For 8 crystals of space group Pnma, the band gaps were calculated with revTPSS, using VASP 6.6.1, and are collected in the following table. All structures used here had first been relaxed with r2SCAN. No calculation was needed for the mean atomic mass, since it follows from the formula.

| crystal | band gap (eV) | mean atomic mass (u) |
|---|---|---|
| HfPtSi | 0.000 | 133.89 |
| Al2Os | 0.000 | 81.40 |
| CuAsS | 0.000 | 56.84 |
| Al2Ru | 0.000 | 51.68 |
| GaPbBO4 | 3.263 | 50.25 |
| CsCSN | 4.570 | 47.75 |
| SrGaBO4 | 3.816 | 33.16 |
| AlSiP3 | 0.385 | 29.60 |

Averaged over the 3 crystals that contain aluminium, the band gap comes to 0.128 eV. The other crystals give a mean of 2.330 eV. The mean atomic mass and the band gap broadly run in opposite directions: the crystals with a higher mean atomic mass mostly have a smaller band gap. An exception is seen with CsCSN and AlSiP3: CsCSN has the higher mean atomic mass (47.75 u against 29.60 u), yet its band gap (4.570 eV) is larger than that of AlSiP3 (0.385 eV).